# Films with (001) faces: calculated ionisation energy, surface energy, mean nearest-neighbour distance and minimum direct gap

We calculated the ionisation energy, surface energy, mean nearest-neighbour distance and minimum direct gap for 7 films with (001) faces and collected the results in the table below. The method was PBE+D3, and the program was CP2K.

<table>
<tr><th>crystal</th><th>crystal structure</th><th>film</th><th>ionisation energy (eV)</th><th>surface energy (J/m²)</th><th>mean nearest-neighbour distance (Å)</th><th>minimum direct gap (eV)</th></tr>
<tr><td>SnO2(001)</td><td>Pa-3</td><td>5.1 Å</td><td>7.481</td><td>1.6</td><td>2.046</td><td>0.91</td></tr>
<tr><td>GeO2(001)</td><td>P4_12_12</td><td>7.2 Å</td><td>7.924</td><td>1.5</td><td>1.728</td><td>2.09</td></tr>
<tr><td>SrCO3(001)</td><td>Pnma</td><td>12.7 Å</td><td>4.404</td><td>0.8</td><td>1.556</td><td>3.81</td></tr>
<tr><td>CaSe(001)</td><td>rock salt</td><td>11.8 Å</td><td>4.907</td><td>0.6</td><td>2.942</td><td>2.38</td></tr>
<tr><td>TeO2(001)</td><td>P4_32_12</td><td>7.4 Å</td><td>6.684</td><td>0.4</td><td>1.967</td><td>2.97</td></tr>
<tr><td>KF(001)</td><td>rock salt</td><td>13.5 Å</td><td>5.891</td><td>0.3</td><td>2.681</td><td>5.29</td></tr>
<tr><td>AlNO4(001)</td><td>P2_1</td><td>7.9 Å</td><td>8.275</td><td>-1.1</td><td>1.401</td><td>1.65</td></tr>
</table>

Of all the crystals, AlNO4(001) had the highest ionisation energy (8.275 eV), while SrCO3(001) had the lowest (4.404 eV). When we sorted the crystals by minimum direct gap, the ionisation energy mostly went the other way: where the minimum direct gap was larger, the ionisation energy was usually lower. Not all crystals followed this. Compared with SnO2(001), GeO2(001) had a larger minimum direct gap, 2.09 eV against 0.91 eV, and still a higher ionisation energy, 7.924 eV against 7.481 eV.